**Crystals of space group P-43m: calculated effective electron mass, elastic constant C11, effective hole mass and mean nearest-neighbour distance**

Calculated with r2SCAN in the unnamed code, the effective electron mass, elastic constant C11, effective hole mass and mean nearest-neighbour distance of 14 crystals of space group P-43m are collected in the table below.

```
crystal   electron mass (mₑ)  C11 (GPa)  hole mass (mₑ)  mean nearest-neighbour distance (Å)
Al4Sb3As               0.185       92.3           0.208                                 2.57
Al4SbAs3               0.200      107.3           0.239                                 2.50
ZnCd3Se4               0.101       68.7           0.252                                 2.54
SnC7                   0.456      526.5           0.346                                 1.71
ZnBe3Se4               0.403      120.2           0.381                                 2.28
B4PN3                  0.347      597.7           0.410                                 1.67
Ge3C5                  0.316      423.1           0.429                                 1.78
NbAu3Se4               0.217       66.9           0.431                                 2.54
Cu4SO                  0.208      102.4           0.437                                 1.89
Mg3ZnSe4               0.198       68.5           0.489                                 2.51
Ag4SO                  0.390       65.0           0.528                                 2.11
Si3SnC4                0.504      349.9           0.584                                 1.94
Y3ZnTlP4               0.635       63.3           0.805                                 2.63
Y3GaN4                 0.277      151.0           1.482                                 2.12
```

Mean nearest-neighbour distance and elastic constant C11 tend to move in opposite directions here, with some exceptions. Against the tendency, Al4Sb3As shows a larger mean nearest-neighbour distance than Ag4SO (2.57 Å vs. 2.11 Å), while its elastic constant C11 is higher (92.3 GPa vs. 65.0 GPa).